# Crystals of space group Cmmm that contain carbon: lattice parameter c, mean nearest-neighbour distance and lattice parameter b

For 8 crystals of space group Cmmm that contain carbon, the table gives the lattice parameter c, mean nearest-neighbour distance and lattice parameter b that GFN1-xTB calculations in tblite 0.8.0 yield.

```
crystal   c (Å)  mean nearest-neighbour distance (Å)  b (Å)
Ti3CN2   4.2208                                2.091  12.69
Ti8CN7   4.1968                                2.077  11.89
ScTi3C4  3.0531                                2.128   8.66
Ti4C3    3.0451                                2.109   8.45
Ti4C3O   3.0223                                2.129   8.57
Ti4CN3   2.9785                                2.105   8.43
V4C3O    2.9158                                2.055   8.27
V4C3     2.9041                                2.042   8.15
```

Crystals with a larger lattice parameter c mostly have a larger lattice parameter b as well. The tendency does not hold for Ti4C3 and Ti4C3O. Although Ti4C3 has a larger lattice parameter c (3.0451 Å against 3.0223 Å), its lattice parameter b is smaller than that of Ti4C3O (8.45 Å against 8.57 Å). If we average over the 3 crystals that contain nitrogen, we obtain a lattice parameter c of 3.7987 Å. The remaining crystals give 2.9881 Å. The lattice parameter c ranges from 2.9041 Å for V4C3 to 4.2208 Å for Ti3CN2.